For 19 crystals that contain aluminium, we collect here the mean nearest-neighbour distance and effective electron mass as obtained from PBEsol calculations carried out in the unnamed code. The mean atomic mass simply reflects the formula of each crystal and is not a calculated result.

```json
[
  {"crystal": "Al3AgAs2Te2 (P-4m2)", "mean nearest-neighbour distance (Å)": 2.546, "mean atomic mass (u)": 74.23, "electron mass (mₑ)": 0.38},
  {"crystal": "LuAl3O6 (R3)", "mean nearest-neighbour distance (Å)": 1.901, "mean atomic mass (u)": 35.19, "electron mass (mₑ)": 0.39},
  {"crystal": "Al2GaB2N5 (R3m)", "mean nearest-neighbour distance (Å)": 1.696, "mean atomic mass (u)": 21.53, "electron mass (mₑ)": 0.40},
  {"crystal": "ZnAlNO (Pca2_1)", "mean nearest-neighbour distance (Å)": 1.870, "mean atomic mass (u)": 30.59, "electron mass (mₑ)": 0.28},
  {"crystal": "LuYAl2O6 (Pmma)", "mean nearest-neighbour distance (Å)": 1.949, "mean atomic mass (u)": 41.38, "electron mass (mₑ)": 0.76},
  {"crystal": "AlGa4InAs6 (Cm)", "mean nearest-neighbour distance (Å)": 2.461, "mean atomic mass (u)": 72.52, "electron mass (mₑ)": 0.03},
  {"crystal": "Mg2AlAgSe4 (I-42m)", "mean nearest-neighbour distance (Å)": 2.468, "mean atomic mass (u)": 62.42, "electron mass (mₑ)": 0.16},
  {"crystal": "Y2Al2InN5 (R3m)", "mean nearest-neighbour distance (Å)": 2.235, "mean atomic mass (u)": 41.66, "electron mass (mₑ)": 0.37},
  {"crystal": "AlGaIn4As4P2 (P1)", "mean nearest-neighbour distance (Å)": 2.457, "mean atomic mass (u)": 76.47, "electron mass (mₑ)": 0.03},
  {"crystal": "Sc3Al3GaB5N12 (P31m)", "mean nearest-neighbour distance (Å)": 1.696, "mean atomic mass (u)": 21.15, "electron mass (mₑ)": 1.27},
  {"crystal": "LuAl2GaO6 (C2/m)", "mean nearest-neighbour distance (Å)": 1.847, "mean atomic mass (u)": 39.47, "electron mass (mₑ)": 0.37},
  {"crystal": "AlGa2In3As2P4 (Cm)", "mean nearest-neighbour distance (Å)": 2.444, "mean atomic mass (u)": 65.39, "electron mass (mₑ)": 0.07},
  {"crystal": "Cs3AlF6 (Fm-3m)", "mean nearest-neighbour distance (Å)": 2.216, "mean atomic mass (u)": 53.97, "electron mass (mₑ)": 0.43},
  {"crystal": "Ca2AlAgS4 (I-42m)", "mean nearest-neighbour distance (Å)": 2.408, "mean atomic mass (u)": 42.91, "electron mass (mₑ)": 0.28},
  {"crystal": "LaY3Al4O12 (Im-3m)", "mean nearest-neighbour distance (Å)": 2.001, "mean atomic mass (u)": 35.28, "electron mass (mₑ)": 0.47},
  {"crystal": "Al5InAs3P3 (Pm)", "mean nearest-neighbour distance (Å)": 2.409, "mean atomic mass (u)": 47.28, "electron mass (mₑ)": 0.32},
  {"crystal": "ZrTiAl4O10 (Amm2)", "mean nearest-neighbour distance (Å)": 1.869, "mean atomic mass (u)": 25.44, "electron mass (mₑ)": 3.83},
  {"crystal": "AlInB2P4 (Amm2)", "mean nearest-neighbour distance (Å)": 2.132, "mean atomic mass (u)": 35.91, "electron mass (mₑ)": 0.51},
  {"crystal": "Al6Ag2AsP3Te4 (Fmm2)", "mean nearest-neighbour distance (Å)": 2.499, "mean atomic mass (u)": 65.99, "electron mass (mₑ)": 0.39}
]
```

- A higher mean atomic mass generally goes along with a larger mean nearest-neighbour distance in this set.
- Not every pair follows this pattern. Although AlGaIn4As4P2 has a higher mean atomic mass than Al6Ag2AsP3Te4, 76.47 u versus 65.99 u, its mean nearest-neighbour distance of 2.457 Å is smaller than that of Al6Ag2AsP3Te4, which is 2.499 Å.
- The comparison of LuAl2GaO6 with LuAl3O6 gives a further case of this kind. With a mean atomic mass of 39.47 u, LuAl2GaO6 lies above LuAl3O6 at 35.19 u, and still its mean nearest-neighbour distance (1.847 Å) is smaller than that of LuAl3O6 (1.901 Å).